I calculated the volume per atom, shear modulus, bulk modulus and minimum optical phonon frequency of 8 crystals that contain titanium with PET-OMAD-S, using UPET, and the values are collected in the table below.

```
crystal,structure,volume per atom (Å³),shear modulus (GPa),bulk modulus (GPa),min. optical phonon at Γ (cm⁻¹)
TiS,WC type,14.305,109.8,142,360.67
Ti2VPd3Ge3,Amm2,14.945,63.0,162,90.93
TiNbAl4,Amm2,15.958,71.0,109,166.76
TiInAg2,Heusler,17.496,23.4,109,111.29
ZrHf3Ti2N6,Pm,10.790,146.1,245,118.92
Ti3AlC,Pm-3m,14.193,91.8,149,249.59
HfTiW2O8,Cmm2,11.322,96.5,241,107.76
HfTiSi2Ge2,C2,15.657,87.3,125,115.61
```

The volume per atom ranges from 10.790 Å³ for ZrHf3Ti2N6 up to 17.496 Å³ for TiInAg2. There is a loose tendency for crystals with a larger volume per atom to have a lower bulk modulus. Ti2VPd3Ge3 and TiS don't fit the trend. Although Ti2VPd3Ge3 has the larger volume per atom (14.945 Å³ versus 14.305 Å³), its bulk modulus is higher: 162 GPa against 142 GPa. Split by whether they contain hafnium, the crystals give mean volumes per atom of 12.590 Å³ (those 3) and 15.379 Å³ (the rest).